Computed maximum shift of a host atom and defect formation energy of point defects in crystals that contain oxygen

Listed below are 12 point defects in crystals that contain oxygen. For each, the maximum shift of a host atom and defect formation energy were obtained by calculation with MACE-MPA-0+D3(BJ) in MACE.

```
crystal	crystal structure	defect	max. shift of a host atom (Å)	defect formation energy (eV)
Si5P6O25	R-3	O vacancy (site 3 of 5), cell of 35 atoms	0.42	5.654
NbI2O	C2	O vacancy, cell of 31 atoms	0.22	4.897
K2TaNbO6	P4/mmm	O vacancy (next to 2 Nb), cell of 29 atoms	0.14	4.885
TiO2	P4_2/mnm	C interstitial, cell of 25 atoms	1.50	4.818
ZnO	P4_2/mnm	O vacancy, +3% biaxial strain in the (001) plane, cell of 31 atoms	0.31	4.327
Na2TaNbO6	R3	Na vacancy (site 2 of 2), cell of 39 atoms	0.07	3.845
TiSnPb2O6	Amm2	O vacancy (site 2 of 5), cell of 29 atoms	0.67	3.238
Cu2SO4	Fddd	O vacancy, cell of 27 atoms	0.34	2.885
YScNb2O8	P2	Nb interstitial, cell of 25 atoms	0.38	2.831
LiRuBi2O6	P2_1/c	Bi-on-Li antisite, cell of 40 atoms	0.21	2.521
MgO	wurtzite	O interstitial, cell of 49 atoms	0.73	1.028
TaInO4	P2/c	Ta-on-In antisite, cell of 24 atoms	0.16	-1.594
```

No systematic dependence of the maximum shift of a host atom on the defect formation energy can be discerned among the crystals listed. With almost equal defect formation energy, at 4.897 eV for the O vacancy in NbI2O and 4.818 eV for the C interstitial in TiO2, the two crystals differ distinctly in maximum shift of a host atom, at 0.22 Å and 1.50 Å respectively. Of all crystals listed, the O vacancy in Si5P6O25 has the highest defect formation energy (5.654 eV) and the Ta-on-In antisite in TaInO4 the lowest (-1.594 eV).

The defects are neutral, and their energies refer to atoms exchanged with the pure elements.